Calculations with PBE in CP2K 2026.2 yield the surface energy and density of states near the Fermi level for 11 films that contain nitrogen. These values make up the table.

| crystal | crystal structure | film | surface energy (J/m²) | DOS within 0.2 eV of the Fermi level (states/eV per atom) |
|---|---|---|---|---|
| TaVN(100) | P4/nmm | 6.1 Å | 3.0 | 0.954 |
| TiN(001) | rock salt | 12.6 Å | 1.2 | 0.370 |
| WMoN(110) | Imma | 4.5 Å | 2.7 | 0.905 |
| TaN(10-10) | NiAs type | 5.1 Å | 2.1 | 0.615 |
| TaMoN(100) | P4/nmm | 6.2 Å | 3.1 | 0.696 |
| HfTiN2(110) | P4/mmm | 4.3 Å | 1.4 | 0.529 |
| MgHf2IN3(110) | P4/mmm | 11.2 Å | 0.5 | 0.296 |
| ZrHfN2(010) | C2/m | 7.9 Å | 2.5 | 0.572 |
| Ti3CN2(001) | Immm | 9.1 Å | 2.6 | 0.499 |
| ZrHfTiN3(010) | Imm2 | 9.0 Å | 1.4 | 0.472 |
| TaMoCN(11-20) | P3m1 | 5.9 Å | 2.5 | 0.427 |

Of all crystals in the table, TaVN(100) has the highest density of states near the Fermi level, at 0.954 states/eV per atom. The lowest density of states near the Fermi level belongs to MgHf2IN3(110), at 0.296 states/eV per atom. The density of states near the Fermi level and the surface energy mostly rise together in this table. TaN(10-10) and Ti3CN2(001) form an exception. The density of states near the Fermi level of TaN(10-10) (0.615 states/eV per atom) is higher than that of Ti3CN2(001) (0.499 states/eV per atom). Even so, the surface energy of TaN(10-10) (2.1 J/m²) is lower than that of Ti3CN2(001) (2.6 J/m²). The comparison of HfTiN2(110) and TaMoCN(11-20) likewise runs against the tendency. HfTiN2(110) has a density of states near the Fermi level of 0.529 states/eV per atom, which is higher than the 0.427 states/eV per atom of TaMoCN(11-20). Its surface energy of 1.4 J/m² is nevertheless lower than the 2.5 J/m² of TaMoCN(11-20).